### Table of volume per atom and band gap for crystals of three elements

Below you will find 12 crystals of three elements, each with its volume per atom and band gap as calculated in CP2K with PBE+D3(BJ).

| crystal | structure | volume per atom (Å³) | band gap (eV) |
|---|---|---|---|
| In4Sb3As | P3m1 | 33.71 | 0.0 |
| Ga2InSb3 | P6_3mc | 31.30 | 0.0 |
| GeSnAs2 | P3m1 | 29.64 | 0.0 |
| In4Bi3Sb | P4mm | 29.37 | 0.0 |
| InBSb2 | P-4m2 | 25.90 | 0.0 |
| BaCd2P2 | P-3m1 | 25.45 | 0.7 |
| Lu2HgS4 | spinel | 23.99 | 0.3 |
| Cs2GeF6 | Fm-3m | 20.87 | 6.0 |
| AlCuCl4 | P2/m | 20.67 | 1.7 |
| NaZn2Ge2 | I4/mmm | 19.01 | 0.0 |
| Mg3ZnO4 | Pm-3m | 9.65 | 2.2 |
| SiGeO4 | Cmmm | 8.77 | 2.6 |

The volume per atom ranges from 8.77 Å³ for SiGeO4 up to 33.71 Å³ for In4Sb3As. There is a tendency for a larger volume per atom to go with a smaller band gap. It is a tendency, not a strict rule. The tendency does not hold for BaCd2P2 and NaZn2Ge2. Although BaCd2P2 has a larger volume per atom (25.45 Å³ against 19.01 Å³), its band gap (0.7 eV) is larger than that of NaZn2Ge2 (0.0 eV). The volume per atom is almost identical for Cs2GeF6 and AlCuCl4, at 20.87 Å³ and 20.67 Å³. Their band gap is not: 6.0 eV for Cs2GeF6 and 1.7 eV for AlCuCl4.